# Lanthanum-doped crystals and their distance to the site's neighbours and substitution energy

Listed here are 15 lanthanum-doped crystals with their distance to the site's neighbours and substitution energy. The values come from calculations with MACE-MPA-0, run in MACE.

```
crystal    crystal structure                                                                defect  mean distance to neighbours (Å)  substitution energy (eV)
Y2Mg                     R32                                            La-doped, cell of 24 atoms                           3.5154                    −0.018
Y3ScO6                    R3                                            La-doped, cell of 30 atoms                           2.4479                     0.234
Ba2AlOsO6              Fm-3m                                            La-doped, cell of 30 atoms                           2.7418                    −2.131
ThCu2Si2              I4/mmm                                            La-doped, cell of 25 atoms                           3.1968                    −0.108
ZrHfO4                  Pban                                            La-doped, cell of 24 atoms                           2.4690                     1.737
SrIn2P2             P6_3/mmc                                            La-doped, cell of 30 atoms                           3.0029                    −0.397
MgZn3O4                 P3m1                                            La-doped, cell of 32 atoms                           2.2555                     0.345
ScIn3O6                   R3                                            La-doped, cell of 30 atoms                           2.4234                    −4.205
BaAu5                 P6/mmm                                            La-doped, cell of 36 atoms                           3.5532                     0.032
ZrSiC2                  P3m1                                            La-doped, cell of 32 atoms                           2.3444                     2.021
Li                       bcc                                            La-doped, cell of 54 atoms                           3.2473                     0.728
Pa                       fcc                                            La-doped, cell of 27 atoms                           3.3077                     0.886
HfO2                P4_2/nmc  La-doped, +0.75% biaxial strain in the (001) plane, cell of 24 atoms                           2.3655                     2.129
AcN                 wurtzite                                            La-doped, cell of 36 atoms                           2.4679                    −0.451
Mg3Zn5O8                Imm2                                            La-doped, cell of 32 atoms                           2.2839                    −0.205
```

The substitution energy gives little guide to the distance to the site's neighbours here. Between La-doped ScIn3O6, at −4.205 eV, and La-doped HfO2, at 2.129 eV, lie all other substitution energies of the table.

Each defect is neutral, and its energy assumes that atoms are exchanged with the pure elements.